## Densities of states near the Fermi level across crystals that contain nitrogen

This brief covers 6 crystals that contain nitrogen. The densities of states near the Fermi level in the table come from my rev-vdW-DF2 calculations in CP2K. Unlike the other columns, the mean atomic mass follows from the formula alone.

| crystal | DOS within 0.2 eV of the Fermi level (states/eV per atom) | mean atomic mass (u) |
|---|---|---|
| In2PN (P-3m1) | 0.40 | 69 |
| Ga2PN (P-3m1) | 0.33 | 46 |
| Al2PN (P-3m1) | 0.30 | 25 |
| TiNbN2 (I4_1/amd) | 0.46 | 42 |
| B2PN (P-3m1) | 0.28 | 17 |
| Al2GaAsN2 (I-4m2) | 0.14 | 38 |

The highest density of states near the Fermi level in the table belongs to TiNbN2, at 0.46 states/eV per atom, and the lowest to Al2GaAsN2, at 0.14 states/eV per atom. On the whole, the mean atomic mass follows the density of states near the Fermi level: a higher density of states near the Fermi level mostly comes with a higher mean atomic mass. Compare Al2PN with Al2GaAsN2: Al2PN has the higher density of states near the Fermi level (0.30 states/eV per atom versus 0.14 states/eV per atom), but a mean atomic mass (25 u) that is lower than that of Al2GaAsN2 (38 u).